For 9 films with (110) faces I calculated the minimum direct gap, surface energy, electron affinity and ionisation energy with r2SCAN, using VASP, and collected the results in the table below.

```
crystal,crystal structure,film,minimum direct gap (eV),surface energy (J/m²),electron affinity (eV),ionisation energy (eV)
Sr2SeS(110),P4/mmm,12.4 Å,2.8,0.419,1.93,4.77
TlI(110),CsCl type,8.9 Å,2.4,0.149,3.59,5.67
LiInO2(110),I4_1/amd,7.7 Å,2.0,1.686,3.57,5.40
SnS2(110),I-42d,13.6 Å,1.9,0.605,4.86,6.78
Ga2GeS(110),I-42d,4.0 Å,1.8,0.507,3.63,5.37
BaSe(110),rock salt,6.9 Å,1.4,0.730,2.21,3.65
BeSnAs2(110),I-42d,4.0 Å,1.4,0.682,4.34,5.37
HfNiGe(110),half-Heusler,12.3 Å,0.4,2.399,4.01,4.16
NbN(110),I4_1md,17.5 Å,0.4,2.939,2.48,2.87
```

The surface energy ranges from 0.149 J/m² for TlI(110) up to 2.939 J/m² for NbN(110). On the whole, surface energy and minimum direct gap move in opposite directions here. Where the surface energy is higher, the minimum direct gap is usually smaller. Compare LiInO2(110) with Ga2GeS(110). Although LiInO2(110) has the higher surface energy, 1.686 J/m² against 0.507 J/m², its minimum direct gap of 2.0 eV is larger than that of Ga2GeS(110), 1.8 eV. The 3 crystals that contain sulfur have a mean surface energy of 0.510 J/m², and the rest have a mean of 1.431 J/m².